For 16 crystals that contain phosphorus I calculated the volume per atom, density and formation energy with LDA, running the calculations in SIESTA 5.4.2. The table lists the results. Note on the mean atomic mass: it is derived from the formula, not from the calculations.

```
crystal      structure  volume per atom (Å³)  density (g/cm³)  formation energy (eV/atom)  mean atomic mass (u)
In5Sb4P            R3m                  32.1             5.64                     -0.0738                   109
Ta3NbP4             C2                  15.2            10.37                     -1.0673                    95
In4SbAsP2         Pmm2                  27.7             5.37                     -0.1479                    90
In4As3P     I2_12_12_1                  27.1             5.47                     -0.2242                    89
Ta3Nb3PN5           C2                  11.3            11.27                     -1.4741                    77
BaCu2AsP          I4mm                  18.6             6.62                     -0.5686                    74
Sc2ZrRu3P3        Amm2                  14.5             7.34                     -1.2823                    64
Ga4InAs2P3         R3m                  21.9             4.83                     -0.3163                    64
GaInP2            P3m1                  22.5             4.55                     -0.2592                    62
Ga5AsP4            R3m                  20.4             4.47                     -0.3795                    55
CsNa2P         Heusler                  25.3             3.44                     -0.3040                    52
Al6As5P           P3m1                  22.3             3.53                     -0.5125                    47
AlGa5PN5          P3m1                  12.2             5.39                     -0.8650                    40
Al2PN              R3m                  14.7             2.79                     -0.8884                    25
Al4PN3            P3m1                  12.2             3.07                     -1.3348                    23
Li3PO4            Pnma                   9.5             2.54                     -2.6831                    14
```

As a rule, the volume per atom is larger where the formation energy is higher, though not in every case. This does not hold for AlGa5PN5 and Ta3NbP4: AlGa5PN5 has the higher formation energy of the two, -0.8650 eV/atom against -1.0673 eV/atom, and still the smaller volume per atom, 12.2 Å³ against 15.2 Å³. The 5 crystals that contain indium have a mean volume per atom of 26.3 Å³, the others one of 16.0 Å³.